**Results for crystals that contain sulfur: mean nearest-neighbour distance, minimum direct gap and density**

The table lists the mean nearest-neighbour distance, minimum direct gap and density of 20 crystals that contain sulfur, calculated with LDA in CP2K 2026.2. The mean atomic mass is not a calculated result. It follows from the chemical formula. LDA usually gives volumes slightly smaller than measured, and so densities slightly too high.

```
crystal	structure	mean nearest-neighbour distance (Å)	mean atomic mass (u)	minimum direct gap (eV)	density (g/cm³)
MgS	P6_3mc	2.44	28.2	3.1	2.087
Al2S3	R-3c	2.35	30.0	2.7	2.985
AlPS4	P222	2.08	31.0	2.4	2.226
SnSO4	Pnma	1.62	35.8	4.0	4.525
Al2SeS	P2_1/m	2.37	41.2	1.6	3.051
Al2CdS4	spinel	2.42	42.1	2.5	3.702
Zn8SeS7	P3m1	2.30	51.7	1.5	4.495
Zn3SeS2	I-4m2	2.33	56.5	1.7	4.765
GaSBr	Pmmn	2.43	60.6	1.3	4.595
Mo2SeS3	C2/m	2.40	61.2	1.4	5.766
ZnAg2SnS4	Pmn2_1	2.35	66.0	0.2	5.074
MoSeS	R3m	2.43	69.0	1.7	6.330
ZrSnSe3S	Cm	2.61	79.8	0.5	5.544
Sc2Sb2Te3S3	Cm	2.67	81.2	0.9	5.242
In2SeS	P-3m1	2.57	85.2	0.5	5.286
MgPbSeS	P-6m2	2.78	85.6	0.8	6.335
Sn2SeS	Pmn2_1	2.67	87.1	0.8	5.932
In4TeSeS2	Pm	2.59	91.2	1.1	5.995
In2Sb2Te3S3	Cm	2.68	95.2	0.5	5.987
CdPb2SeS2	P3m1	2.82	111.7	0.4	7.846
```

The mean nearest-neighbour distance is largest for CdPb2SeS2, at 2.82 Å, and smallest for SnSO4, at 1.62 Å. Most crystals with a higher mean atomic mass also show a larger mean nearest-neighbour distance. Compare Zn3SeS2 and MgS. The mean atomic mass is 56.5 u for Zn3SeS2 and 28.2 u for MgS, and the mean nearest-neighbour distance is 2.33 Å for Zn3SeS2 and 2.44 Å for MgS. The crystal with the higher mean atomic mass thus has the smaller mean nearest-neighbour distance, against the tendency.